We ran PBE calculations in CP2K 2026.2 for 10 crystals that contain lead, and the table shows the resulting mean nearest-neighbour distance and density. Unlike the other columns, the mean atomic mass is worked out from the formula alone. PBE usually gives volumes slightly larger than measured, so the densities here are likely slightly too low.

| crystal | structure | mean atomic mass (u) | mean nearest-neighbour distance (Å) | density (g/cm³) |
|---|---|---|---|---|
| CsPbCl3 | R3m | 89 | 3.0956 | 3.94 |
| Si3Ge2PbC2 | Cm | 58 | 2.1170 | 5.05 |
| Si3Ge3PbC | R3m | 65 | 2.2160 | 5.22 |
| Mg2PbSe2S | P-3m1 | 74 | 2.8059 | 5.31 |
| SrTi2PbO6 | Pmm2 | 49 | 1.9998 | 5.85 |
| SiGe3Pb2 | Cm | 110 | 2.5478 | 6.26 |
| SnPbO2 | R3m | 89 | 2.2576 | 7.62 |
| Zr2Pb3O7 | I4/mmm | 76 | 2.2155 | 8.18 |
| ZrPbBiN | P3m1 | 130 | 2.5206 | 8.46 |
| ZrHfPb2O6 | Fm-3m | 78 | 2.2496 | 8.91 |

There is a general trend in the table for the mean nearest-neighbour distance to be larger where the mean atomic mass is higher. One exception is SnPbO2. Its mean atomic mass is higher than that of Mg2PbSe2S (89 u against 74 u), yet its mean nearest-neighbour distance is smaller (2.2576 Å against 2.8059 Å). The same happens with ZrPbBiN and CsPbCl3. Although ZrPbBiN has a higher mean atomic mass than CsPbCl3 (130 u versus 89 u), its mean nearest-neighbour distance of 2.5206 Å is smaller than that of CsPbCl3, which is 3.0956 Å.